Using PBEsol in VASP 6.6.1, we calculated the change in volume per atom and distance to the site's neighbours of 11 point defects in crystals that contain zirconium, and the results are listed below.

| crystal | crystal structure | defect | change in volume (%) | mean distance to neighbours (Å) |
|---|---|---|---|---|
| BaZrO3 | cubic perovskite | Rb-doped, cell of 40 atoms | 0.1 | 3.033 |
| ZrTi2Pb3O9 | Pm | Ba-doped, cell of 30 atoms | −0.2 | 2.746 |
| ZrHf3Se8 | P-4m2 | 6.25% Cl | −1.1 | 2.700 |
| ZrGaCo2 | Heusler | Al-doped, cell of 32 atoms | 0.1 | 2.575 |
| Zr2Hf2C3N | R-3m | Pb-doped, cell of 32 atoms | 2.1 | 2.438 |
| Zr3MoC4 | R-3m | 6.25% B | 0.5 | 2.307 |
| Zr2CS | P6_3/mmc | 6.25% Hf | −0.2 | 2.277 |
| ZrC | rock salt | 12.5% Ta | −2.1 | 2.271 |
| Zr2CN | R-3m | Ta-doped, cell of 28 atoms | −1.1 | 2.248 |
| ZrWN2 | P-6 | Hf-doped, cell of 36 atoms | −0.1 | 2.093 |
| ZrTiO4 | C2/m | Sb-doped, cell of 36 atoms | 1.7 | 2.010 |

There is no obvious link between change in volume per atom and distance to the site's neighbours among these crystals. The table spans distance to the site's neighbours values from 2.010 Å for Sb-doped ZrTiO4 up to 3.033 Å for Rb-doped BaZrO3.